Calculated mean nearest-neighbour distance, density and formation energy of crystals of three elements

For 9 crystals of three elements I computed the mean nearest-neighbour distance, density and formation energy with MACE-MPA-0 in MACE. The table gives the results. I list the mean atomic mass for reference. It comes from the formula, not from the calculations.

```
crystal,mean nearest-neighbour distance (Å),mean atomic mass (u),density (g/cm³),formation energy (eV/atom)
ZnSO4 (Pnma),1.5718,26.91,3.686,-1.58
LaSiO (R-3m),2.4011,61.00,5.087,-2.18
AlInS3 (C2/m),2.4166,47.60,3.678,-0.74
FeCo7Ni8 (Fmmm),2.4704,58.62,8.832,-0.01
LiTaO3 (R3),1.9261,47.18,6.485,-2.74
HfTaO4 (I4_1/a),1.9890,70.57,10.396,-3.14
MnMoSi2 (P2_1),2.4028,51.76,6.338,-0.41
AlIn3Sb4 (R3m),2.7900,107.31,5.167,-0.12
CaZn3Cu2 (Cmmm),2.6442,60.55,5.987,-0.22
```

AlIn3Sb4 has the largest mean nearest-neighbour distance in the table (2.7900 Å), and ZnSO4 has the smallest mean nearest-neighbour distance (1.5718 Å). Broadly, the formation energy rises with the mean nearest-neighbour distance across the table, though not in every case. An exception to this tendency: HfTaO4 has a mean nearest-neighbour distance of 1.9890 Å, above the 1.5718 Å of ZnSO4, but its formation energy (-3.14 eV/atom) is lower than that of ZnSO4 (-1.58 eV/atom).